For 11 crystals that contain silicon, the effective electron mass and isotopically pure lattice thermal conductivity at 300 K were calculated with PBEsol using Quantum ESPRESSO 7.5, and the results are given in the following table.

```
crystal    structure  electron mass (mₑ)  lattice thermal conductivity at 300 K, single isotopes (W/(m K))
Zn2SiO4       spinel               0.306                                                               8.8
ZnSiN2          R-3m               0.429                                                              12.7
SiGeO4        Pmn2_1               0.386                                                              34.0
SiGeO4          Cmmm               0.345                                                              50.0
Si2N2O        Cmc2_1               0.460                                                              78.7
SiO2          rutile               0.438                                                              81.7
SiO2        I4_1/amd               0.424                                                              84.8
Si3N4         P6_3/m               0.496                                                             160.7
GeSiC2           R3m               0.311                                                             234.5
SiC      zinc blende               0.288                                                             541.1
SiC         wurtzite               0.352                                                             552.5
```

Of the crystals in the table, SiC (wurtzite) had the highest isotopically pure lattice thermal conductivity at 300 K, at 552.5 W/(m K), and Zn2SiO4 the lowest, at 8.8 W/(m K). Across these crystals, the effective electron mass varied without any evident pattern with respect to the isotopically pure lattice thermal conductivity at 300 K. Averaged over the 3 crystals that contain carbon, the isotopically pure lattice thermal conductivity at 300 K was 442.7 W/(m K), and over the remaining ones 63.9 W/(m K).